# Volume per atom and density of crystals of space group Pn-3m

For 12 crystals of space group Pn-3m, the volume per atom and density were calculated at the SevenNet-0 level in SevenNet. The results are tabulated below. The mean atomic mass listed was obtained from the formula of each crystal.

| crystal | volume per atom (Å³) | density (g/cm³) | mean atomic mass (u) |
|---|---|---|---|
| Zn3Sb2 | 26.0 | 5.6 | 88 |
| Mg3P2 | 22.1 | 2.0 | 27 |
| Cu2O | 13.1 | 6.1 | 48 |
| Ag2O | 18.9 | 6.8 | 77 |
| Mg3Bi2 | 32.3 | 5.0 | 98 |
| Cd3Bi2 | 34.6 | 7.2 | 151 |
| Li2O | 12.6 | 1.3 | 10 |
| Sn3Bi2 | 39.7 | 6.5 | 155 |
| V2MnGa2Ni3 | 12.1 | 8.1 | 59 |
| Mg3Sb2 | 29.2 | 3.6 | 63 |
| Na2O | 20.7 | 1.7 | 21 |
| Mg3As2 | 24.1 | 3.1 | 45 |

The density was highest for V2MnGa2Ni3 (8.1 g/cm³) and lowest for Li2O (1.3 g/cm³). Crystals with a higher density generally had a higher mean atomic mass as well.

Against the tendency, V2MnGa2Ni3 shows a higher density than Mg3Bi2 (8.1 g/cm³ vs. 5.0 g/cm³), while its mean atomic mass is lower (59 u vs. 98 u). Although Mg3Bi2 had heavier atoms than V2MnGa2Ni3, it was less dense. The volume per atom explained this: 32.3 Å³ for Mg3Bi2 and 12.1 Å³ for V2MnGa2Ni3. As density is mean atomic mass over volume per atom, the volume difference was the reason. The density increased at every step down the group: Mg3P2 2.0 g/cm³, Mg3As2 3.1 g/cm³, Mg3Sb2 3.6 g/cm³, Mg3Bi2 5.0 g/cm³.